The table below collects the density and density of states near the Fermi level of 18 crystals that contain zirconium, all of which were calculated at the OFR2 level with VASP.

| crystal | structure | density (g/cm³) | DOS within 0.2 eV of the Fermi level (states/eV per atom) |
|---|---|---|---|
| ZrHfCN | R3m | 10.10 | 0.241 |
| ZrNb2WN4 | P3m1 | 9.99 | 0.403 |
| ZrHf2TiN2 | Amm2 | 9.95 | 0.431 |
| ZrHfNb2N4 | P3m1 | 9.58 | 0.290 |
| Zr3Al3PdIr2 | P-62m | 9.09 | 0.442 |
| ZrTe | NiAs type | 7.72 | 0.386 |
| ZrNb2VN4 | P3m1 | 7.69 | 0.267 |
| ZrTe | WC type | 7.68 | 0.152 |
| ZrTe | Pnma | 7.53 | 0.407 |
| Zr3Al3PdRh2 | P-62m | 7.21 | 0.496 |
| Zr4CN3 | I4/mmm | 7.14 | 0.291 |
| Zr3Al3Ag2Pd | P-62m | 6.94 | 0.485 |
| Zr2Si | P-62m | 5.97 | 0.726 |
| ZrTi2O | Cmmm | 5.77 | 0.609 |
| ZrTi2N | Cmmm | 5.59 | 0.446 |
| ZrTi2C | Cmmm | 5.26 | 0.837 |
| MgZr2Ti | P4/mmm | 5.00 | 0.922 |
| KSrZr2O6 | P4/mmm | 4.70 | 0.560 |

At one end of the range of densities of states near the Fermi level stands MgZr2Ti with 0.922 states/eV per atom, at the other ZrTe (WC type) with 0.152 states/eV per atom. On the whole, the density of states near the Fermi level and the density move in opposite directions: where the density of states near the Fermi level is higher, the density is usually lower. A counterexample is provided by ZrNb2WN4, whose density of states near the Fermi level is higher than that of ZrTe (WC type) (0.403 states/eV per atom against 0.152 states/eV per atom) while its density is higher (9.99 g/cm³ against 7.68 g/cm³). Another case runs against the tendency. Although the density of states near the Fermi level of Zr3Al3PdIr2 (0.442 states/eV per atom) is higher than that of Zr4CN3 (0.291 states/eV per atom), its density, at 9.09 g/cm³, is higher than the 7.14 g/cm³ found for Zr4CN3. Averaged over the 5 crystals that contain titanium, the density of states near the Fermi level is 0.649 states/eV per atom, while the other crystals average 0.396 states/eV per atom. ZrNb2WN4 and ZrTe (Pnma) have nearly the same density of states near the Fermi level, 0.403 states/eV per atom and 0.407 states/eV per atom, but clearly different densities, 9.99 g/cm³ and 7.53 g/cm³.